### Density, density of states near the Fermi level and lattice parameter a of crystals of space group P3m1 from calculation

For 19 crystals of space group P3m1 I calculated the density, density of states near the Fermi level and lattice parameter a with PBE+D3(BJ), running the calculations in VASP. The results are in the table that follows. The mean atomic mass is not a result of the calculations. It follows from the formula.

```
crystal      mean atomic mass (u)  density (g/cm³)  DOS within 0.2 eV of the Fermi level (states/eV per atom)  a (Å)
AuBiSe2                     141.0              8.1                                                      0.255   4.33
Hf3Te4Se2                   133.8              8.2                                                      0.245   3.82
InAuSe2                     117.4              7.0                                                      0.190   4.32
TaReTe2S2                   114.4              9.1                                                      0.877   3.40
HfNbTe2Se2                  114.1              7.6                                                      0.674   3.63
VReTe3S                     108.7              8.5                                                      0.846   3.39
Nb3Te4Se2                   105.2              7.4                                                      0.681   3.55
Ta2Se3S                     105.1              8.6                                                      0.767   3.41
Zr3Te4Se2                   104.7              6.4                                                      0.287   3.82
VPd2Te4Se2                  103.6              7.6                                                      0.591   3.85
TiPd2Te4Se2                 103.2              7.5                                                      0.523   3.85
AlCuBi2Se5                  100.4              7.0                                                      0.076   3.97
GeSnTeSe3                    92.6              6.1                                                      0.360   3.75
Zr2Te2SeS                    91.4              5.9                                                      0.225   3.78
NbReSe3S                     91.3              7.7                                                      0.737   3.35
Ti3Te4Se2                    90.2              6.3                                                      0.444   3.62
GaSbAs2                      85.3              5.1                                                      0.167   3.97
VSbSe4                       81.4              5.9                                                      0.578   3.62
Nb2SeO3                      52.1              6.1                                                      1.009   3.07
```

As a tendency, the lattice parameter a falls as the density of states near the Fermi level rises in this table. Compare VPd2Te4Se2 with GeSnTeSe3. Although VPd2Te4Se2 has the higher density of states near the Fermi level, 0.591 states/eV per atom against 0.360 states/eV per atom, its lattice parameter a of 3.85 Å is larger than that of GeSnTeSe3, 3.75 Å. A further exception is TiPd2Te4Se2. Its density of states near the Fermi level is higher than that of Zr2Te2SeS (0.523 states/eV per atom against 0.225 states/eV per atom), yet its lattice parameter a is larger (3.85 Å against 3.78 Å).

I should add that such calculations leave open whether each of these crystals can be made. Some of them exist only on paper.